The band gaps given here for 11 crystals of space group Pmma that contain oxygen are results of r2SCAN calculations carried out with VASP 6.6.1. The calculations were based on structures previously relaxed with PBEsol. Unlike the other values, the mean atomic mass is obtained from the formula alone.

```json
[
  {"crystal": "BaSrRu2O6", "band gap (eV)": 0.000, "mean atomic mass (u)": 52},
  {"crystal": "TiWO4", "band gap (eV)": 0.000, "mean atomic mass (u)": 49},
  {"crystal": "NbVO4", "band gap (eV)": 0.000, "mean atomic mass (u)": 35},
  {"crystal": "TaVO4", "band gap (eV)": 0.000, "mean atomic mass (u)": 49},
  {"crystal": "WMoO6", "band gap (eV)": 0.465, "mean atomic mass (u)": 47},
  {"crystal": "HfWO5", "band gap (eV)": 0.485, "mean atomic mass (u)": 63},
  {"crystal": "WGeO5", "band gap (eV)": 0.635, "mean atomic mass (u)": 48},
  {"crystal": "TaSbO5", "band gap (eV)": 0.662, "mean atomic mass (u)": 55},
  {"crystal": "LaTiNO2", "band gap (eV)": 1.081, "mean atomic mass (u)": 47},
  {"crystal": "CaPbO2", "band gap (eV)": 1.742, "mean atomic mass (u)": 70},
  {"crystal": "HfTiO4", "band gap (eV)": 2.456, "mean atomic mass (u)": 48}
]
```

Sorting by the mean atomic mass does not bring the band gap into any recognisable order.